# Calculated values of formation energy, mean nearest-neighbour distance and band gap for crystals that contain aluminium

Calculations with WC in SIESTA 5.4.2 were carried out for 14 crystals that contain aluminium. The resulting formation energy, mean nearest-neighbour distance and band gap are summarized in the table. No calculation is required for the mean atomic mass, which is determined by the formula. Band gaps calculated with WC are usually smaller than measured ones.

```
crystal,structure,formation energy (eV/atom),mean nearest-neighbour distance (Å),mean atomic mass (u),band gap (eV)
Al3As2P,Imm2,-0.515,2.4142,44,1.4
ZnAl3FeNi3,P4mm,-0.481,2.4650,47,0.0
TiAl4Cu,I4/mmm,-0.018,2.6296,37,0.0
Al2GaInTe3Se,Immm,-0.316,2.8418,88,0.0
LaAlO3,R-3c,-3.509,2.0252,43,3.8
ScAlIn2O6,R3,-2.574,1.9951,40,2.7
Ti6AlSiC4,P-6m2,-0.922,2.2095,33,0.0
Ti3Al,P6_3/mmc,-0.295,2.8045,43,0.0
Al2Ga3InN6,Cm,-0.933,1.9332,38,1.7
YAlO3,R-3c,-3.605,1.9595,33,5.0
ScAlN2,R-3m,-1.881,2.1187,25,0.7
Al3GaFeNi3,P4mm,-0.499,2.4764,48,0.0
InAlSb2,P-4m2,-0.102,2.7271,96,0.5
AlPd3,I4/mcm,-0.660,2.5709,87,0.0
```

The largest mean nearest-neighbour distance in the table is found for Al2GaInTe3Se (2.8418 Å), and the smallest mean nearest-neighbour distance for Al2Ga3InN6 (1.9332 Å). A broad positive relation between formation energy and mean nearest-neighbour distance is seen: the crystals with a higher formation energy mostly show a larger mean nearest-neighbour distance. One deviation is seen for TiAl4Cu compared with Al2GaInTe3Se: the formation energy is higher for TiAl4Cu (−0.018 eV/atom) than for Al2GaInTe3Se (−0.316 eV/atom), whereas the mean nearest-neighbour distance of TiAl4Cu (2.6296 Å) is smaller than that of Al2GaInTe3Se (2.8418 Å). In the comparison of Al2Ga3InN6 with LaAlO3, a similar deviation is observed. The higher formation energy is found for Al2Ga3InN6, with −0.933 eV/atom against −3.509 eV/atom, while the mean nearest-neighbour distance of Al2Ga3InN6, 1.9332 Å, is smaller than the 2.0252 Å calculated for LaAlO3.